# Calculated density of states near the Fermi level and maximum shift of a host atom of barium vacancies in crystals that contain oxygen

This page collects calculated density of states near the Fermi level and maximum shift of a host atom for 6 barium vacancies in crystals that contain oxygen. The calculations were carried out in the unnamed plane-wave code at the r2SCAN level.

```json
[
  {"crystal": "Ba2ZrNbO6", "crystal structure": "P4/mmm", "defect": "Ba vacancy, cell of 29 atoms", "DOS within 0.4 eV of the Fermi level (states/eV per atom)": 0.1, "max. shift of a host atom (Å)": 0.144},
  {"crystal": "Ba6NO3F2", "crystal structure": "C2/m", "defect": "Ba vacancy (site 2 of 2), cell of 35 atoms", "DOS within 0.4 eV of the Fermi level (states/eV per atom)": 0.1, "max. shift of a host atom (Å)": 0.397},
  {"crystal": "Ba2NaTa3O9", "crystal structure": "P-3m1", "defect": "Ba vacancy, cell of 29 atoms", "DOS within 0.4 eV of the Fermi level (states/eV per atom)": 0.2, "max. shift of a host atom (Å)": 0.248},
  {"crystal": "Ba2CuHgO4", "crystal structure": "P4/mmm", "defect": "Ba vacancy, cell of 31 atoms", "DOS within 0.4 eV of the Fermi level (states/eV per atom)": 0.2, "max. shift of a host atom (Å)": 0.198},
  {"crystal": "BaNb2PbO6", "crystal structure": "P4/mmm", "defect": "Ba vacancy, cell of 39 atoms", "DOS within 0.4 eV of the Fermi level (states/eV per atom)": 0.3, "max. shift of a host atom (Å)": 0.302},
  {"crystal": "Ba2ScPbO6", "crystal structure": "Fm-3m", "defect": "Ba vacancy, cell of 29 atoms", "DOS within 0.4 eV of the Fermi level (states/eV per atom)": 0.9, "max. shift of a host atom (Å)": 0.150}
]
```

The maximum shift of a host atom cannot be told from the density of states near the Fermi level here, since no clear relation between the two is found.